**Crystals that contain tungsten: densities of states near the Fermi level**

For 6 crystals that contain tungsten I calculated the densities of states near the Fermi level with LDA, using GPAW with local orbitals, and collected the results below. The crystal structures were relaxed with rev-vdW-DF2 beforehand. No calculation is behind the mean atomic mass. It is read off the formula.

```
crystal	structure	DOS within 0.2 eV of the Fermi level (states/eV per atom)	mean atomic mass (u)
VWSe2S2	P3m1	0.60	76.14
TaWSe2S2	P-6m2	0.47	97.81
WSnSe4	P2/m	0.40	103.07
ReWSe4	P-6m2	0.62	114.32
WSbI	P-6m2	0.93	144.17
WBiI	P-6m2	0.97	173.24
```

Of all the crystals here, WSnSe4 has the lowest density of states near the Fermi level, 0.40 states/eV per atom, and WBiI the highest, 0.97 states/eV per atom. On the whole, density of states near the Fermi level goes up with mean atomic mass: where the mean atomic mass is higher, the density of states near the Fermi level tends to be higher too. Compare WSnSe4 and VWSe2S2: WSnSe4 has a mean atomic mass of 103.07 u and VWSe2S2 one of 76.14 u, so WSnSe4 has the higher mean atomic mass. Its density of states near the Fermi level is lower, though: 0.40 states/eV per atom for WSnSe4, 0.60 states/eV per atom for VWSe2S2.